### Calculated shear modulus and lattice parameter c for crystals of space group Cm

Using the unnamed code with PBEsol, the shear modulus and lattice parameter c were calculated for 8 crystals of space group Cm. The table shows the results.

```
crystal     shear modulus (GPa)  c (Å)
ThZrTiO6                  59.33   7.11
SiGe2Sn3N8               122.46   6.04
Si2GeSn3N8               120.64   5.99
AlIn2AsP2                 34.18   5.80
In2BAsP2                  41.95   5.64
Li3AlGa2O6                40.93   5.47
Li3Al2GaO6                43.44   5.44
ZnCdO2                    25.97   5.43
```

The shear modulus ranges from 25.97 GPa for ZnCdO2 to 122.46 GPa for SiGe2Sn3N8. On the whole, the shear modulus is higher where the lattice parameter c is larger. AlIn2AsP2 goes against this tendency. Its lattice parameter c is larger than that of Li3Al2GaO6 (5.80 Å against 5.44 Å), yet its shear modulus, 34.18 GPa, is lower than the 43.44 GPa of Li3Al2GaO6. Splitting the table, the 4 crystals that contain oxygen give a mean shear modulus of 42.42 GPa and the remaining ones 79.81 GPa.